### Films that contain sulfur: band gap and ionisation energy

The table below gives the band gap and ionisation energy of 6 films that contain sulfur, calculated with r2SCAN in the unnamed code. The structures used here come from an earlier relaxation with LDA.

| crystal | crystal structure | film | band gap (eV) | ionisation energy (eV) |
|---|---|---|---|---|
| Y4Te4SeS(100) | Imm2 | 6.7 Å | 0.32 | 3.8 |
| MgSnTeS(11-20) | R3m | 10.1 Å | 0.81 | 4.6 |
| Cu2SnS3(010) | Cc | 16.9 Å | 0.16 | 4.9 |
| Zr2SN2(11-20) | P6_3/mmc | 7.1 Å | 2.00 | 5.9 |
| Mg2CdHg2Te3S2(010) | Cm | 4.4 Å | 2.48 | 5.9 |
| In2S3(11-20) | R-3 | 6.5 Å | 2.16 | 6.5 |

On the whole, the ionisation energy and the band gap rise together: a higher ionisation energy mostly goes with a larger band gap. For Cu2SnS3(010) and Y4Te4SeS(100), the relation is reversed. The ionisation energy of Cu2SnS3(010) is higher (4.9 eV against 3.8 eV), but its band gap is smaller (0.16 eV against 0.32 eV). The mean ionisation energy is 4.8 eV among the 3 crystals that contain tellurium and 5.8 eV among those that do not.